### Computed Debye temperature, elastic constant C12, density and estimated Vickers hardness of crystals of space group R3m that contain arsenic

For 9 crystals of space group R3m that contain arsenic, the Debye temperature, elastic constant C12, density and estimated Vickers hardness were calculated with PET-OMat-S using UPET, and the results are collected in the table.

| crystal | elastic Debye temperature (K) | C12 (GPa) | density (g/cm³) | estimated Vickers hardness (GPa) |
|---|---|---|---|---|
| In5Sb3As2 | 191.30 | 28.51 | 5.4 | 2.8 |
| AlIn6Sb3As4 | 216.11 | 28.53 | 5.2 | 3.3 |
| Al3Ga2Sb3As2 | 290.33 | 30.99 | 4.4 | 4.7 |
| Ga2In3As2P3 | 295.06 | 36.61 | 4.8 | 4.9 |
| Ga5Sb2As2P | 288.85 | 31.47 | 5.0 | 5.0 |
| Al5Sb2As2P | 343.45 | 35.02 | 3.6 | 5.1 |
| Al6GaSb2As5 | 334.26 | 34.15 | 4.0 | 5.3 |
| AlGa4As5 | 328.08 | 34.94 | 4.8 | 5.9 |
| Al2AsP | 444.78 | 45.62 | 3.0 | 6.4 |

On the whole, the elastic constant C12 was higher where the Debye temperature was higher, although the tendency was not strict. Against this tendency, Al6GaSb2As5 had a higher Debye temperature than Ga2In3As2P3 (334.26 K against 295.06 K) but an elastic constant C12 that was lower (34.15 GPa against 36.61 GPa). Al2AsP gave the highest elastic constant C12 of all the crystals listed (45.62 GPa), and In5Sb3As2 gave the lowest elastic constant C12 (28.51 GPa).